**Films with (110) faces that contain nitrogen: band gap and electron affinity**

Listed below are the band gap and electron affinity of 7 films with (110) faces that contain nitrogen, as calculated with rSCAN in VASP. For the crystal structures, a prior relaxation with PBEsol was used.

| crystal | crystal structure | film | band gap (eV) | electron affinity (eV) |
|---|---|---|---|---|
| BN(110) | zinc blende | 10.2 Å | 3.1 | 3.9 |
| AlN(110) | – | 11 Å, Al at the surface | 3.1 | 2.8 |
| Al5Ga2N7(110) | – | 11 Å, Ga at the surface | 2.9 | 3.4 |
| Sc2Al5N7(110) | – | 11 Å, Sc at the surface | 1.8 | 1.8 |
| Al5B2N7(110) | – | 11 Å, B at the surface | 1.7 | 5.1 |
| GaAlN2(110) | P4/mmm | 8.3 Å | 1.4 | 3.1 |
| ScInN2(110) | P4/mmm | 4.6 Å | 0.3 | 3.6 |

No clear connection between electron affinity and band gap can be seen in these data.